Band gap, surface energy, ionisation energy and mean nearest-neighbour distance across films with (001) faces

For 9 films with (001) faces, the table gives the band gap, surface energy, ionisation energy and mean nearest-neighbour distance as WC calculations in SIESTA yield them.

```json
[
  {"crystal": "CO2(001)", "crystal structure": "P4_12_12", "film": "7.1 Å", "band gap (eV)": 5.115, "surface energy (J/m²)": -0.1, "ionisation energy (eV)": 8.8, "mean nearest-neighbour distance (Å)": 1.3344},
  {"crystal": "La4Y2O9(001)", "crystal structure": "C2/m", "film": "8.8 Å", "band gap (eV)": 4.024, "surface energy (J/m²)": 0.7, "ionisation energy (eV)": 4.8, "mean nearest-neighbour distance (Å)": 2.2899},
  {"crystal": "LiAlO2(001)", "crystal structure": "P4_12_12", "film": "6.3 Å", "band gap (eV)": 3.792, "surface energy (J/m²)": 1.8, "ionisation energy (eV)": 6.4, "mean nearest-neighbour distance (Å)": 1.7565},
  {"crystal": "LaNbO4(001)", "crystal structure": "I4_1/a", "film": "11.5 Å", "band gap (eV)": 3.683, "surface energy (J/m²)": 0.8, "ionisation energy (eV)": 6.7, "mean nearest-neighbour distance (Å)": 1.9621},
  {"crystal": "Ba2SnO4(001)", "crystal structure": "I4/mmm", "film": "6.7 Å", "band gap (eV)": 2.657, "surface energy (J/m²)": 0.6, "ionisation energy (eV)": 3.3, "mean nearest-neighbour distance (Å)": 2.2939},
  {"crystal": "BaO(001)", "crystal structure": "rock salt", "film": "11.0 Å", "band gap (eV)": 2.132, "surface energy (J/m²)": 0.5, "ionisation energy (eV)": 2.4, "mean nearest-neighbour distance (Å)": 2.5643},
  {"crystal": "PbS(001)", "crystal structure": "rock salt", "film": "12.0 Å", "band gap (eV)": 1.171, "surface energy (J/m²)": 0.3, "ionisation energy (eV)": 4.5, "mean nearest-neighbour distance (Å)": 2.7831},
  {"crystal": "CdSb(001)", "crystal structure": "Pbca", "film": "4.3 Å", "band gap (eV)": 1.139, "surface energy (J/m²)": 0.4, "ionisation energy (eV)": 4.4, "mean nearest-neighbour distance (Å)": 2.7532},
  {"crystal": "SnO2(001)", "crystal structure": "rutile", "film": "4.8 Å", "band gap (eV)": 0.243, "surface energy (J/m²)": 2.1, "ionisation energy (eV)": 6.2, "mean nearest-neighbour distance (Å)": 2.0038}
]
```

CO2(001) has the largest band gap in the table, 5.115 eV, and SnO2(001) the smallest, 0.243 eV. On the whole, the mean nearest-neighbour distance falls as the band gap rises: where the band gap is larger, the mean nearest-neighbour distance is mostly smaller. One exception involves BaO(001) and SnO2(001). Although BaO(001) has the larger band gap, with 2.132 eV against 0.243 eV, its mean nearest-neighbour distance of 2.5643 Å is larger than that of SnO2(001), 2.0038 Å.